**Crystals that contain phosphorus, with calculated shear modulus, longitudinal speed of sound and volume per atom**

For 8 crystals that contain phosphorus we calculated the shear modulus, longitudinal speed of sound and volume per atom with PET-OMAD-S+D3(BJ), using UPET, and collected the results in the table below.

| crystal | shear modulus (GPa) | longitudinal speed of sound (km/s) | volume per atom (Å³) |
|---|---|---|---|
| Al3AsPN (P3m1) | 37.22 | 6.734 | 17.10 |
| Al2AsP (R3m) | 38.38 | 6.453 | 21.06 |
| Ga6As5P (P3m1) | 39.25 | 4.848 | 21.55 |
| GaInP2 (P-4m2) | 34.37 | 5.137 | 22.03 |
| AlIn2AsP2 (P3m1) | 30.34 | 4.933 | 23.84 |
| Ga4In4As7P (Pm) | 30.04 | 4.335 | 24.20 |
| Ga2In2SbAsP2 (Cm) | 27.30 | 4.324 | 24.59 |
| In6SbAs2P3 (P31m) | 24.45 | 4.152 | 26.86 |

Across the table, a higher longitudinal speed of sound tends to go with a smaller volume per atom. GaInP2 and Ga6As5P go against this tendency. GaInP2 has the higher longitudinal speed of sound of the two (5.137 km/s against 4.848 km/s), yet its volume per atom (22.03 Å³) is larger than that of Ga6As5P (21.55 Å³).

Of the crystals in the table, 3 contain aluminium. Their longitudinal speed of sound averages 6.040 km/s, while the other crystals average 4.559 km/s. Al3AsPN has the highest longitudinal speed of sound in the table, at 6.734 km/s. The lowest longitudinal speed of sound belongs to In6SbAs2P3, at 4.152 km/s.